The table lists elastic constant C44, band gap and elastic constant C13 for 10 elemental crystals, calculated with r2SCAN in the unnamed plane-wave code.

| crystal | C44 (GPa) | band gap (eV) | C13 (GPa) |
|---|---|---|---|
| Si (I4/mmm) | 55.21 | 0.380 | 44.7 |
| Ge (P6_3/mmc) | 44.64 | 0.265 | 22.0 |
| C (I4/mmm) | 472.32 | 2.661 | 53.5 |
| Te (P3_221) | 23.12 | 0.561 | 16.5 |
| Si (diamond) | 81.32 | 0.771 | 61.6 |
| Zr (hcp) | 33.53 | 0.000 | 63.3 |
| Ti (P6/mmm) | 64.84 | 0.000 | 52.5 |
| Al (hcp) | 20.19 | 0.000 | 59.6 |
| Au (P6_3/mmc) | 15.06 | 0.000 | 128.4 |
| Si (P6_3/mmc) | 53.71 | 0.608 | 35.4 |

As a rule, the entries with larger band gaps also show higher elastic constants C44. Te and Ti go against this: Te has the larger band gap (0.561 eV against 0.000 eV), yet its elastic constant C44 is lower, 23.12 GPa against 64.84 GPa.